## Computed maximum shift of a host atom, gap between filled and empty levels and defect formation energy for carbon interstitials

Here I report calculated maximum shift of a host atom, gap between filled and empty levels and defect formation energy for 11 carbon interstitials. All values come from PBEsol calculations carried out in VASP.

```
crystal  crystal structure                                                                   defect  max. shift of a host atom (Å)  gap between filled and empty levels (eV)  defect formation energy (eV)
SiO2              P4_2/mnm                                         C interstitial, cell of 25 atoms                           0.79                                      2.14                         9.325
ZnCO3                 R-3c                                         C interstitial, cell of 41 atoms                           0.73                                      1.87                         4.849
MgCO3                 R-3c                                         C interstitial, cell of 31 atoms                           0.67                                      1.88                         5.719
C                 P6_3/mmc                                         C interstitial, cell of 49 atoms                           0.66                                      0.62                        11.695
Ta2O5                 Cmmm                                         C interstitial, cell of 29 atoms                           0.66                                      1.74                         3.723
SiC               wurtzite                                         C interstitial, cell of 37 atoms                           0.63                                      0.00                         6.622
Si4SnC5               P3m1                                         C interstitial, cell of 31 atoms                           0.62                                      0.05                         5.291
HfC            zinc blende                                         C interstitial, cell of 33 atoms                           0.54                                      0.00                         1.073
CrAsBr                 R3m                                         C interstitial, cell of 25 atoms                           0.50                                      0.00                         1.887
BaB6                  R-3m  C interstitial, +3% biaxial strain in the (111) plane, cell of 29 atoms                           0.42                                      0.00                         3.311
TiSiC2                 R3m                                         C interstitial, cell of 29 atoms                           0.37                                      0.47                         1.506
```

In general, the maximum shift of a host atom is larger where the gap between filled and empty levels is larger, although the trend is not strict. Compare the C interstitial in TiSiC2 and the C interstitial in SiC. The gap between filled and empty levels of the C interstitial in TiSiC2 is larger (0.47 eV against 0.00 eV), but its maximum shift of a host atom is smaller (0.37 Å against 0.63 Å), contrary to the tendency. Among the crystals, 4 contain oxygen. Their mean maximum shift of a host atom is 0.71 Å, compared with 0.53 Å for the others.